Collected below are 9 crystals of two elements and their shear modulus, transverse speed of sound and density, each value the result of a HISS calculation in the unnamed plane-wave code.

| crystal | shear modulus (GPa) | transverse speed of sound (km/s) | density (g/cm³) |
|---|---|---|---|
| Al2Ru (Fddd) | 130.4 | 4.52 | 6.380 |
| NiMo3 (Pm-3n) | 117.6 | 3.38 | 10.292 |
| ScCo (CsCl type) | 104.3 | 4.23 | 5.840 |
| Al2Ru (Cmcm) | 102.2 | 4.01 | 6.363 |
| Al2Co (antifluorite) | 52.9 | 3.49 | 4.351 |
| TaPd (R-3m) | 52.0 | 1.88 | 14.648 |
| ScCu (CsCl type) | 48.6 | 3.07 | 5.172 |
| In2Rh (antifluorite) | 32.8 | 1.92 | 8.867 |
| Cd2Si (antifluorite) | 28.2 | 2.10 | 6.379 |

Where the shear modulus is higher, the transverse speed of sound is mostly higher too. Not every pair fits. With a shear modulus of 117.6 GPa, NiMo3 is ahead of Al2Ru (Cmcm) at 102.2 GPa, but its transverse speed of sound of 3.38 km/s is lower than the 4.01 km/s of Al2Ru (Cmcm). Likewise, the shear modulus of TaPd is higher than that of Cd2Si, 52.0 GPa compared with 28.2 GPa, and still its transverse speed of sound is lower: 1.88 km/s for TaPd, 2.10 km/s for Cd2Si. On average, the transverse speed of sound comes to 4.01 km/s for the 3 crystals that contain aluminium, and to 2.76 km/s for the rest.